Crystals of space group P4/mmm: Debye temperature, elastic constant C44 and volume per atom

Each row of the table is one of 18 crystals of space group P4/mmm, and the columns give the Debye temperature, elastic constant C44 and volume per atom. All values come from calculations with PET-OMat-S, run in UPET 0.3.1.

```
crystal     elastic Debye temperature (K)  C44 (GPa)  volume per atom (Å³)
Ti4CN3                                890        163                   9.8
ZrTi3Nb2N6                            667         92                  10.6
TiNb2N3                               573         57                  10.6
Mn4FeCo3                              502        120                  11.4
Fe9Co5Ni2                             403        116                  11.5
TiTaCo6                               468        158                  11.7
TaCo6Mo                               479        162                  11.8
Fe6RuGe                               409        112                  12.0
Al7Cu2Ru5                             494        103                  13.5
Al3RhIr2                              413        120                  13.6
Mn2ZnCd                               313         70                  15.5
Al4CuPd                               408         46                  17.0
SmTi2AlN                              422         42                  17.2
InAu2Pd                               174         34                  18.0
MgSnS2                                343         24                  21.9
CuGeTe2                               205         15                  23.7
CaZnSn2                               207         17                  24.7
La2CuAg                               182         19                  26.2
```

In most cases, a crystal whose volume per atom is larger has a Debye temperature that is lower, although there are exceptions. Not every pair follows the trend. Al7Cu2Ru5, whose volume per atom is larger than that of Fe9Co5Ni2 (13.5 Å³ versus 11.5 Å³), has a Debye temperature of 494 K, which is higher than the 403 K found for Fe9Co5Ni2.

Of all crystals in the table, Ti4CN3 has the highest Debye temperature (890 K) and InAu2Pd the lowest (174 K). The mean Debye temperature is 638 K for the 4 crystals that contain nitrogen and 357 K for all the others.